Band gap, volume per atom, bulk modulus and density in crystals of space group I4/mmm

This entry collects band gap, volume per atom, bulk modulus and density for 13 crystals of space group I4/mmm. None of the values is measured: I calculated all of them in CP2K with LDA.

| crystal | band gap (eV) | volume per atom (Å³) | bulk modulus (GPa) | density (g/cm³) |
|---|---|---|---|---|
| CuO | 0.00 | 8.927 | 223.62 | 7.40 |
| YSc2GaN4 | 0.37 | 11.415 | 206.63 | 5.54 |
| YSc2InN4 | 0.50 | 12.109 | 203.04 | 5.99 |
| Sc2SeO2 | 1.12 | 13.974 | 115.63 | 4.77 |
| Si | 0.18 | 20.663 | 88.43 | 2.26 |
| Ca4P2O | 1.03 | 20.717 | 69.72 | 2.73 |
| Ge | 0.00 | 23.129 | 66.53 | 5.21 |
| Ca4As2O | 1.02 | 21.551 | 65.44 | 3.59 |
| SnPb2SeS2 | 0.00 | 24.796 | 63.09 | 7.55 |
| Ge3Te2S | 0.00 | 23.290 | 60.99 | 6.00 |
| Ca4Sb2O | 0.70 | 24.057 | 56.67 | 4.14 |
| Sn | 0.00 | 25.686 | 56.54 | 7.67 |
| Ca4Bi2O | 0.65 | 24.863 | 52.77 | 5.67 |

I see a general tendency for the bulk modulus to be lower in crystals whose volume per atom is larger. The bulk modulus of Ge is higher than that of Ca4As2O (66.53 GPa against 65.44 GPa), even though Ge has the larger volume per atom (23.129 Å³ against 21.551 Å³).

Of the crystals listed, CuO has the highest bulk modulus, 223.62 GPa, and Ca4Bi2O the lowest, 52.77 GPa. The 3 crystals that contain scandium have a mean bulk modulus of 175.10 GPa. The others average 80.38 GPa.